## Density, shear modulus and transverse speed of sound of crystals that contain nitrogen

Here we compare 16 crystals that contain nitrogen by their density, shear modulus and transverse speed of sound. All values come from calculations with r2SCAN+rVV10 in the unnamed plane-wave code.

| crystal | structure | density (g/cm³) | shear modulus (GPa) | transverse speed of sound (km/s) |
|---|---|---|---|---|
| HfN | rock salt | 13.9 | 172 | 3.51 |
| YScInN3 | P3m1 | 6.3 | 113 | 4.24 |
| AlGa5N6 | P3m1 | 5.7 | 116 | 4.51 |
| Al2Ga3InN6 | P31m | 5.5 | 107 | 4.40 |
| Sc3InN4 | Pmmm | 5.5 | 145 | 5.15 |
| Ti4CN3 | Pm-3m | 5.3 | 222 | 6.46 |
| Ti2CN | P4/mmm | 5.2 | 214 | 6.42 |
| Ti4C3N | Pm-3m | 5.1 | 212 | 6.48 |
| Sc3GaN4 | Pmmm | 5.0 | 149 | 5.47 |
| YSc2N3 | P-3m1 | 4.9 | 150 | 5.52 |
| GaAlN2 | P-4m2 | 4.8 | 121 | 5.03 |
| GaAlN2 | P3m1 | 4.8 | 122 | 5.05 |
| ScN | rock salt | 4.3 | 173 | 6.32 |
| Sc3AlN4 | Pmmm | 4.3 | 170 | 6.32 |
| Ba2SiN2Cl2 | C2/m | 3.7 | 13 | 1.85 |
| Sr2SiN2Cl2 | C2/m | 3.2 | 17 | 2.30 |

Of all entries, Ti4CN3 has the highest shear modulus, at 222 GPa, and Ba2SiN2Cl2 the lowest shear modulus, at 13 GPa. As a rule, the shear modulus is higher where the transverse speed of sound is higher.

The tendency does not hold for GaAlN2 (P3m1) and HfN. Although GaAlN2 (P3m1) has a higher transverse speed of sound (5.05 km/s against 3.51 km/s), its shear modulus is lower than that of HfN (122 GPa against 172 GPa). The mean shear modulus is 216 GPa among the 3 crystals that contain titanium, compared with 121 GPa among the others. The shear modulus drops steadily as we replace one element by the next one down its group: Sc3AlN4 170 GPa, Sc3GaN4 149 GPa, Sc3InN4 145 GPa. These calculations leave open whether every crystal here can be made. Some of them exist only on paper.